Results for sheets that contain niobium: density of states near the Fermi level, work function and mean nearest-neighbour distance

Here we have 9 sheets that contain niobium. Their density of states near the Fermi level, work function and mean nearest-neighbour distance were computed with PBEsol, using Quantum ESPRESSO.

| crystal | DOS within 0.2 eV of the Fermi level (states/eV per atom) | work function (eV) | mean nearest-neighbour distance (Å) |
|---|---|---|---|
| NbSnS4 | 0.50 | 6.08 | 2.49 |
| NbMoS4 | 0.48 | 6.05 | 2.41 |
| Nb2CO2 | 0.20 | 5.72 | 2.10 |
| NbMoSe4 | 0.68 | 5.52 | 2.54 |
| Nb2GeO2 | 0.71 | 5.27 | 2.06 |
| NbVTe4 | 0.56 | 5.04 | 2.72 |
| TaNbTe4 | 0.95 | 5.03 | 2.78 |
| HfNbTe4 | 0.55 | 4.56 | 2.81 |
| NbRuTe4 | 0.25 | 4.25 | 2.68 |

If you compare crystals two at a time, the one with the larger mean nearest-neighbour distance mostly has the smaller work function. Look at NbSnS4 and Nb2GeO2 to see that the rule is not strict: NbSnS4 has a larger mean nearest-neighbour distance (2.49 Å against 2.06 Å), but a larger work function (6.08 eV against 5.27 eV).